Listed below are the formation energy and band gap of 9 crystals that contain sulfur, as calculated with PBE using GPAW 26.7.0. The mean atomic mass depends only on the chemical formula and is therefore not a result of the calculations.

| crystal | formation energy (eV/atom) | band gap (eV) | mean atomic mass (u) |
|---|---|---|---|
| Ga3Ge2BiS8 (C222) | -0.282 | 0.00 | 58.6 |
| Ba2MgS3 (P-6) | -1.554 | 1.41 | 65.9 |
| Se7S (I4/mmm) | 0.231 | 0.00 | 73.1 |
| BaS (CsCl type) | -1.893 | 1.49 | 84.7 |
| Li3Bi2PS6 (P-3m1) | -0.610 | 0.49 | 55.2 |
| Ta3SbS10 (Pm) | -0.508 | 0.27 | 70.4 |
| SnS2O6 (Pa-3) | -1.210 | 2.04 | 31.0 |
| Cd2SeS (Pm) | -0.640 | 0.70 | 84.0 |
| NaBiS2 (Cmmm) | -0.752 | 1.03 | 74.0 |

The formation energy is highest for Se7S (0.231 eV/atom) and lowest for BaS (-1.893 eV/atom). In general, a higher formation energy is accompanied by a smaller band gap. Counter to this tendency, the band gap of SnS2O6 (2.04 eV) is larger than that of Ba2MgS3 (1.41 eV), even though the formation energy of SnS2O6 is higher (-1.210 eV/atom vs -1.554 eV/atom).